**Volume per atom and density of states near the Fermi level of crystals of two elements**

8 crystals of two elements with their volume per atom and density of states near the Fermi level, calculated with LDA in GPAW. Mean atomic mass: from the formula, not from the calculations.

```json
[
  {"crystal": "GaTe (P6_3/mmc)", "mean atomic mass (u)": 98.66, "volume per atom (Å³)": 28.75, "DOS within 0.2 eV of the Fermi level (states/eV per atom)": 0.0},
  {"crystal": "HfSi2 (Fddd)", "mean atomic mass (u)": 78.22, "volume per atom (Å³)": 15.50, "DOS within 0.2 eV of the Fermi level (states/eV per atom)": 0.3},
  {"crystal": "TiSi (rock salt)", "mean atomic mass (u)": 37.98, "volume per atom (Å³)": 15.62, "DOS within 0.2 eV of the Fermi level (states/eV per atom)": 0.3},
  {"crystal": "TlPb (R-3m)", "mean atomic mass (u)": 205.79, "volume per atom (Å³)": 27.88, "DOS within 0.2 eV of the Fermi level (states/eV per atom)": 0.4},
  {"crystal": "YRh2 (cubic Laves)", "mean atomic mass (u)": 98.24, "volume per atom (Å³)": 16.80, "DOS within 0.2 eV of the Fermi level (states/eV per atom)": 0.5},
  {"crystal": "VIr3 (Cu3Au type)", "mean atomic mass (u)": 156.90, "volume per atom (Å³)": 13.36, "DOS within 0.2 eV of the Fermi level (states/eV per atom)": 0.6},
  {"crystal": "MoAs (I4_1md)", "mean atomic mass (u)": 85.44, "volume per atom (Å³)": 15.59, "DOS within 0.2 eV of the Fermi level (states/eV per atom)": 0.7},
  {"crystal": "CrRh3 (Cu3Au type)", "mean atomic mass (u)": 90.18, "volume per atom (Å³)": 12.80, "DOS within 0.2 eV of the Fermi level (states/eV per atom)": 0.9}
]
```

CrRh3 has the highest density of states near the Fermi level (0.9 states/eV per atom), and GaTe has the lowest density of states near the Fermi level (0.0 states/eV per atom). Volume per atom tends to fall as density of states near the Fermi level rises in this table. YRh2 and HfSi2 go against this. YRh2 has the higher density of states near the Fermi level (0.5 states/eV per atom against 0.3 states/eV per atom) but a larger volume per atom (16.80 Å³ against 15.50 Å³).